# Calculated minimum direct gap and formation energy for crystals of space group R-3m

This table covers 11 crystals of space group R-3m. It shows minimum direct gap and formation energy. These were computed with PBE, using GPAW 26.7.0. The mean atomic mass does not depend on the method. It follows from the formula.

```
crystal     minimum direct gap (eV)  mean atomic mass (u)  formation energy (eV/atom)
Rb5AuSb2                       0.84                 108.5                       -0.45
Na5AuSb2                       0.86                  69.4                       -0.45
K5AuSb2                        0.96                  79.5                       -0.49
ZnGeN2                         0.97                  41.5                        0.25
Ge5SnN8                        1.03                  42.4                        0.16
Cs5AuSb2                       1.18                 138.1                       -0.46
BaNb2V2O11                     2.15                  37.6                       -2.66
SrMgBr4                        3.15                  71.9                       -1.73
SiGeO4                         3.66                  27.5                       -2.01
SrPbCl4                        4.12                  72.8                       -1.87
YOF                            5.02                  41.3                       -3.89
```

Formation energy and minimum direct gap tend to move in opposite directions. Where the formation energy is higher, the minimum direct gap is usually smaller. ZnGeN2 and Rb5AuSb2 are one exception. The formation energy of ZnGeN2 is higher (0.25 eV/atom against -0.45 eV/atom). But its minimum direct gap is larger (0.97 eV against 0.84 eV). Split the table in two. The 3 crystals that contain oxygen have a mean minimum direct gap of 3.61 eV. The rest have a mean of 1.64 eV.